For each of 8 films with (100) faces, the table gives the density of states near the Fermi level and work function as calculated with PBEsol in VASP.

| crystal | crystal structure | film | DOS within 0.2 eV of the Fermi level (states/eV per atom) | work function (eV) |
|---|---|---|---|---|
| RhIr3(100) | I4/mmm | 7.6 Å | 1.575 | 5.58 |
| Co4Pd2Pt(100) | – | 10 Å, Pt at the surface | 1.106 | 5.28 |
| VRh5Ir3(100) | – | 8 Å, Ir at the surface | 1.224 | 5.00 |
| TaPt4Si2Ge(100) | – | 7 Å, Ta at the surface | 0.432 | 4.46 |
| TiGe2(100) | Fddd | 6.2 Å | 0.861 | 4.08 |
| HfVNiSi2(100) | I-4m2 | 3.7 Å | 1.017 | 4.01 |
| TiWO4(100) | Pmma | 5.9 Å | 0.179 | 4.01 |
| Hf3C2N(100) | C2/m | 13.7 Å | 0.230 | 3.05 |

Crystals with a larger work function tend to have a higher density of states near the Fermi level. A deviation: TaPt4Si2Ge(100) has work function 4.46 eV and density of states near the Fermi level 0.432 states/eV per atom, while HfVNiSi2(100) has work function 4.01 eV and density of states near the Fermi level 1.017 states/eV per atom. Although the work function of TaPt4Si2Ge(100) is larger, its density of states near the Fermi level is lower.